Reading a table of band gap, surface energy, ionisation energy and electron affinity for films that contain zinc

Each row of the table is one of 17 films that contain zinc, and the columns give the band gap, surface energy, ionisation energy and electron affinity. These values were obtained by calculation with PBE in VASP.

| crystal | crystal structure | film | band gap (eV) | surface energy (J/m²) | ionisation energy (eV) | electron affinity (eV) |
|---|---|---|---|---|---|---|
| Ca4ZnO5(110) | I4/m | 21.1 Å | 2.3 | 1.06 | 3.6 | 1.312 |
| Mg2ZnO3(010) | Immm | 8.6 Å | 2.4 | 0.79 | 5.0 | 2.651 |
| ZnHg2Te3(010) | Imm2 | 6.9 Å | 0.9 | 0.14 | 5.1 | 4.108 |
| ZnS(10-10) | P6_3mc | 7.8 Å | 0.9 | 0.72 | 5.1 | 4.165 |
| Zn5Te2SeS2(010) | Imm2 | 4.1 Å | 1.7 | 0.22 | 5.1 | 3.471 |
| Zn3Si2GeN6(10-10) | P31m | 9.4 Å | 0.7 | 1.03 | 5.1 | 4.432 |
| Zn3Cd2TeSe4(100) | Imm2 | 8.5 Å | 1.4 | 0.24 | 5.5 | 4.094 |
| Zn2CdO3(100) | C2 | 10.2 Å | 0.7 | 0.78 | 5.6 | 4.892 |
| ZnSe(110) | zinc blende | 18.3 Å | 1.5 | 0.31 | 5.7 | 4.191 |
| ZnHg4S5(11-20) | R3m | 8.3 Å | 0.9 | 0.15 | 5.7 | 4.769 |
| Zn3Se2S(11-20) | P3m1 | 4.0 Å | 2.5 | 0.24 | 5.9 | 3.390 |
| MgZn3Se2S2(11-20) | P3m1 | 8.0 Å | 2.3 | 0.31 | 6.0 | 3.639 |
| ZnCd2S3(11-20) | P3m1 | 8.1 Å | 1.9 | 0.31 | 6.0 | 4.178 |
| Mg2ZnCdS4(11-20) | P3m1 | 6.0 Å | 2.6 | 0.46 | 6.2 | 3.535 |
| CdZnS2(11-20) | P3m1 | 4.0 Å | 2.6 | 0.24 | 6.3 | 3.621 |
| ZnSiO3(100) | C2/m | 17.8 Å | 1.3 | 1.57 | 6.3 | 4.947 |
| CaZnF4(001) | I4_1/a | 5.6 Å | 5.0 | 0.38 | 8.2 | 3.166 |

Start by finding the ends of the range. ZnSiO3(100) has the highest surface energy in the table, 1.57 J/m², and ZnHg2Te3(010) has the lowest surface energy, 0.14 J/m². Knowing the surface energy of a crystal in this table tells you little about its ionisation energy. Averaged over the 4 crystals that contain oxygen, the surface energy is 1.05 J/m², compared with 0.37 J/m² for the remaining crystals.